### Crystals of space group R3m: volume per atom and density

This table lists the volume per atom and density of 18 crystals of space group R3m, calculated with r2SCAN+SOC in the unnamed code.

```
crystal    volume per atom (Å³)  density (g/cm³)
BaZn2Ni                   22.48             6.03
Cd2TeSe                   31.95             5.60
Lu2O3                     14.14             9.34
BaNiIr2                   22.57            10.68
Sn4TeSeS6                 25.46             4.75
Al2O3                      9.03             3.75
ZnInAsTe                  28.59             5.56
BaNiCu2                   20.50             6.54
Si4Sn                     22.81             3.36
Ti7NbC4                   13.46             4.89
TaMoC2                    13.32             9.38
ZrNbCN                    11.74             7.43
ZnInPTe                   27.09             5.19
In2AsN                    21.49             6.15
Ga4SbAsP2                 22.91             4.87
HgZnTe2                   31.76             6.81
ZnAlPSe                   21.48             3.91
Hg2TeSe                   32.16             7.85
```

The values of the volume per atom and of the density appear unrelated across these crystals. Density equals the mean atomic mass divided by the volume per atom. With the mass in u and the volume in Å³, multiplying by 1.6605 gives the density in g/cm³.

A similar volume per atom does not imply a similar density: BaNiIr2 (22.57 Å³, 10.68 g/cm³) and Ga4SbAsP2 (22.91 Å³, 4.87 g/cm³) are an example. The mean density is 4.66 g/cm³ for the 3 crystals that contain phosphorus and 6.54 g/cm³ for the rest of the table.